Each row is one of 13 films that contain indium. The columns give minimum direct gap, ionisation energy and electron affinity. Every value was calculated with PBEsol, using GPAW 26.7.0. Structure relaxation used a different method: r2SCAN.

\begin{tabular}{lrrrrr}
\hline
crystal & crystal structure & film & minimum direct gap (eV) & ionisation energy (eV) & electron affinity (eV) \\
\hline
Ga2InAs2P(100) & Imm2 & 4.1 Å & 1.890 & 5.26 & 3.51 \\
In2SbAs(11-20) & R3m & 8.9 Å & 0.786 & 4.66 & 3.88 \\
InTlS2(100) & I4/mcm & 15.5 Å & 0.931 & 5.77 & 4.84 \\
Ga3InSb2As2(11-20) & P3m1 & 4.3 Å & 1.537 & 5.15 & 3.66 \\
LiInO2(110) & I4\_1/amd & 6.1 Å & 1.650 & 5.52 & 3.87 \\
InSb(110) & zinc blende & 9.2 Å & 0.841 & 4.49 & 3.71 \\
NaInSe2(11-20) & R-3m & 4.0 Å & 2.243 & 5.61 & 3.37 \\
InCl(001) & Cmcm & 6.8 Å & 2.132 & 5.23 & 3.24 \\
GaInSbP(11-20) & P3m1 & 4.2 Å & 1.524 & 5.13 & 3.73 \\
AlIn2As3(010) & Imm2 & 18.9 Å & 0.711 & 4.86 & 4.15 \\
GaIn2SbAs2(010) & Cm & 8.6 Å & 0.953 & 4.70 & 3.75 \\
Ga2In2SbAs3(010) & Cm & 10.6 Å & 0.650 & 4.71 & 4.06 \\
GaIn3P4(010) & Cm & 6.1 Å & 1.262 & 5.51 & 4.28 \\
\hline
\end{tabular}

The minimum direct gap and the electron affinity tend to move in opposite directions. Crystals with a larger minimum direct gap mostly have a smaller electron affinity. Compare InTlS2(100) with Ga2In2SbAs3(010). The minimum direct gap of InTlS2(100) is larger, at 0.931 eV against 0.650 eV. The electron affinity of InTlS2(100) is larger, at 4.84 eV against 4.06 eV. This breaks the trend. Mean minimum direct gap: 1.048 eV for the 6 crystals that contain antimony, 1.546 eV for all others. NaInSe2(11-20) has the largest minimum direct gap in the table: 2.243 eV. Ga2In2SbAs3(010) has the smallest: 0.650 eV.